The table below lists the Poisson's ratio, Debye temperature and elastic constant C13 of 9 crystals of space group R3m, calculated with MACE-MPA-0 in MACE.

| crystal | Poisson's ratio | elastic Debye temperature (K) | C13 (GPa) |
|---|---|---|---|
| GaInSbAs | 0.30 | 220 | 26.07 |
| MgMnSe2 | 0.35 | 224 | 31.19 |
| CuGeAsSe | 0.33 | 235 | 33.57 |
| Al2Ga5As5P2 | 0.29 | 343 | 42.92 |
| ScAlSb2O6 | 0.32 | 380 | 30.03 |
| Ti2Co7Mo4 | 0.33 | 424 | 136.77 |
| YSc2Ga2N5 | 0.30 | 560 | 88.10 |
| VSi4C5 | 0.27 | 838 | 99.14 |
| Si7GeC8 | 0.21 | 980 | 61.12 |

On the whole, the elastic constant C13 is higher where the Debye temperature is higher, though the tendency is not strict. Comparing Si7GeC8 with Ti2Co7Mo4 gives a counterexample. The Debye temperature is higher for Si7GeC8 (980 K against 424 K), while the elastic constant C13 is lower (61.12 GPa against 136.77 GPa). Of the crystals in the table, 3 contain arsenic. Their mean Debye temperature is 266 K, while that of the other crystals is 568 K. The highest Debye temperature in the table belongs to Si7GeC8, at 980 K. The lowest belongs to GaInSbAs, at 220 K.